# Computed shortest interatomic distance, c/a ratio and volume per atom of crystals that contain iron

Below are the shortest interatomic distance, c/a ratio and volume per atom of 12 crystals that contain iron. None of these numbers are measured. They come from PBEsol calculations done in the unnamed plane-wave code.

```
crystal   structure  shortest distance (Å)   c/a  volume per atom (Å³)
KFe2Se2      I4/mmm                  2.444  3.98                 19.79
KFe2As2      I4/mmm                  2.306  3.77                 18.79
NaFeAs       P4/nmm                  2.310  1.77                 17.05
LaFeAsO      P4/nmm                  2.307  2.14                 16.67
LaFePO       P4/nmm                  2.203  2.16                 15.78
CaFe2As2     I4/mmm                  2.279  2.59                 15.74
LiFeAs       P4/nmm                  2.308  1.62                 14.03
LiFeP        P4/nmm                  2.186  1.60                 12.90
Fe2As        P4/nmm                  2.354  1.61                 12.25
Fe3Ge      P6_3/mmc                  2.466  0.82                 11.46
Fe8N         I4/mmm                  1.802  1.10                 10.58
Fe2B         I4/mcm                  2.078  0.83                  8.60
```

Of all the entries, KFe2Se2 comes out with the largest c/a ratio (3.98) and Fe3Ge with the smallest (0.82). In most cases, a crystal whose c/a ratio is larger also has a volume per atom that is larger. CaFe2As2 and NaFeAs are a case where the trend breaks. Although CaFe2As2 has the larger c/a ratio, at 2.59 versus 1.77, its volume per atom is smaller, at 15.74 Å³ versus 17.05 Å³.